In what follows, 12 crystals of three elements are compared by their elastic constant C44, Debye temperature and elastic constant C33, all calculated with PET-OMat-S in UPET.

| crystal | structure | C44 (GPa) | elastic Debye temperature (K) | C33 (GPa) |
|---|---|---|---|---|
| FeNi2Ir | P-3m1 | 74.40 | 387 | 355 |
| NaGaS2 | I4/mcm | 11.11 | 252 | 122 |
| V2FeRu | P4/mmm | 79.92 | 437 | 292 |
| Fe2CoNi | R-3m | 45.36 | 356 | 332 |
| Al2NiCu | P-6m2 | 87.21 | 489 | 278 |
| HgSnSe2 | R-3m | 4.06 | 104 | 66 |
| VCrP2 | P-3m1 | 221.01 | 690 | 405 |
| TiPbN2 | R-3m | 58.26 | 422 | 282 |
| Ga5As4N | R3m | 33.34 | 296 | 147 |
| Al4CuRh5 | P4/mmm | 106.56 | 469 | 292 |
| In4NiCu | I422 | 12.10 | 167 | 81 |
| HgSnN2 | P3m1 | 29.99 | 260 | 194 |

With 690 K, VCrP2 has the highest Debye temperature in the table, and HgSnSe2 has the lowest, at 104 K. Crystals with a higher Debye temperature mostly have a higher elastic constant C44 as well. An exception appears with NaGaS2 and In4NiCu. Although NaGaS2 has the higher Debye temperature (252 K against 167 K), its elastic constant C44 of 11.11 GPa is lower than the 12.10 GPa of In4NiCu.